### Computed basal-plane Drude plasma energy, volume per atom and basal-plane product of resistivity and mean free path for crystals that contain molybdenum

The following table gives the basal-plane Drude plasma energy, volume per atom and basal-plane product of resistivity and mean free path for 6 crystals that contain molybdenum. Every entry is the result of a PBE calculation performed with GPAW.

```
crystal         basal-plane Drude plasma energy (eV)  volume per atom (Å³)  basal-plane product of resistivity and mean free path (×10⁻¹⁶ Ω m²)
MoSi2 (I4/mmm)                                  2.15                  13.6                                                                60.70
TiMoC (P3m1)                                    2.12                  12.6                                                                21.18
ZrMoSi2 (R-3m)                                  4.18                  17.5                                                                11.99
VMoC (P3m1)                                     4.72                  11.8                                                                10.74
TaMoN (R3m)                                     4.58                  12.8                                                                 9.51
NbMo (P4/mmm)                                   7.97                  17.2                                                                 6.30
```

I have looked for a pattern linking volume per atom and basal-plane product of resistivity and mean free path in these data and found none that is clear. The volume per atom ranges from 11.8 Å³ for VMoC to 17.5 Å³ for ZrMoSi2.